# Band gap, density of states near the Fermi level and surface energy in films with (110) faces that contain arsenic

None of the numbers in this table were measured. They are the band gap, density of states near the Fermi level and surface energy of 8 films with (110) faces that contain arsenic, computed with r2SCAN in the unnamed plane-wave code.

| crystal | crystal structure | film | band gap (eV) | DOS within 0.2 eV of the Fermi level (states/eV per atom) | surface energy (J/m²) |
|---|---|---|---|---|---|
| LaAs(110) | rock salt | 15.3 Å | 0.0 | 0.163 | 1.224 |
| InAs(110) | rock salt | 16.0 Å | 0.0 | 0.533 | 0.596 |
| PdAsSe(110) | P2_13 | 8.6 Å | 0.0 | 0.406 | 0.766 |
| Sc5As4Se(110) | I4/m | 6.0 Å | 0.0 | 0.391 | 1.260 |
| MoAs2(110) | C2/m | 6.1 Å | 0.0 | 0.679 | 1.129 |
| Sc2Ta2GaAs(110) | F222 | 9.1 Å | 0.0 | 0.538 | 1.837 |
| Sc6As2S(110) | C2/m | 3.5 Å | 0.0 | 1.252 | 1.432 |
| Zr2AsN(110) | P4/mmm | 10.1 Å | 0.0 | 0.433 | -0.257 |

In this table, the density of states near the Fermi level and the surface energy show no clear relation to each other. The highest surface energy belongs to Sc2Ta2GaAs(110) (1.837 J/m²), while Zr2AsN(110) has the lowest (-0.257 J/m²). Of the crystals in the table, 3 contain scandium. Their mean surface energy is 1.510 J/m², against 0.692 J/m² for the others.